## Crystals of three elements: density of states near the Fermi level and formation energy

The following table contains calculated values of the density of states near the Fermi level and formation energy for 12 crystals of three elements. The calculations were carried out in GPAW with PBE+D3(BJ). The values of the mean atomic mass follow directly from the chemical formula and are not calculated results.

```
crystal	mean atomic mass (u)	DOS within 0.2 eV of the Fermi level (states/eV per atom)	formation energy (eV/atom)
As2TeC2 (P-3m1)	60.29	0.2	0.8116
TaAsBr (R3m)	111.93	1.0	-0.4010
TaPtS4 (C2/m)	84.05	0.5	-0.6792
TaNF (P3m1)	71.32	0.8	-1.3638
BPTe4 (I222)	92.03	0.3	0.3034
MoPI (P6_3mc)	84.61	0.3	-0.1375
ScNbS4 (P2/m)	44.35	0.1	-1.4055
TaNbS4 (P2/m)	67.02	0.5	-1.1693
Ru2Br5Cl (Amm2)	79.64	0.7	-0.5384
La2PI2 (P-3m1)	112.52	0.4	-1.8048
NbSn2S6 (P-3m1)	58.08	0.3	-0.7142
Mn4TeSe3 (Amm2)	73.03	0.6	-0.2356
```

The lowest formation energy is obtained for La2PI2, with −1.8048 eV/atom, and the highest for As2TeC2, with 0.8116 eV/atom. In this set of crystals, the formation energy shows no clear dependence on the mean atomic mass. A similar mean atomic mass does not imply a similar formation energy: TaAsBr and La2PI2, at 111.93 u and 112.52 u, have a formation energy of −0.4010 eV/atom and −1.8048 eV/atom respectively.